Table 1 gives calculated values of surface energy and mean nearest-neighbour distance for 11 films with (010) faces that contain molybdenum. The calculations used MACE-MPA-0 and were run in MACE.

| crystal | crystal structure | film | surface energy (J/m²) | mean nearest-neighbour distance (Å) |
|---|---|---|---|---|
| WMoSi2Ge2(010) | Amm2 | 7.0 Å | 1.63 | 2.60 |
| Ta2Mo3(010) | Fmmm | 9.2 Å | 2.62 | 2.73 |
| TiNi2Pt2Mo(010) | Cm | 8.2 Å | 2.20 | 2.55 |
| WMo2Si6(010) | Immm | 7.8 Å | 2.34 | 2.58 |
| W3Mo(010) | Cmmm | 6.7 Å | 3.15 | 2.73 |
| W5Mo(010) | Cmmm | 13.5 Å | 3.21 | 2.72 |
| WMo(010) | Cmme | 4.5 Å | 2.82 | 2.63 |
| AgMo(010) | P2_1/m | 8.2 Å | 1.56 | 2.55 |
| MnMo(010) | Cmmm | 6.4 Å | 2.55 | 2.58 |
| TiMo3N2(010) | Imm2 | 4.2 Å | 1.96 | 2.10 |
| TiCoMo(010) | Ima2 | 11.7 Å | 2.56 | 2.45 |

Crystals with a higher surface energy tend to have a larger mean nearest-neighbour distance. One exception concerns TiCoMo(010) and WMoSi2Ge2(010). Of the two, TiCoMo(010) has the higher surface energy, at 2.56 J/m² compared with 1.63 J/m². Its mean nearest-neighbour distance of 2.45 Å is nevertheless smaller than the 2.60 Å found for WMoSi2Ge2(010). Of the crystals listed, W5Mo(010) has the highest surface energy, at 3.21 J/m². The lowest surface energy belongs to AgMo(010), at 1.56 J/m².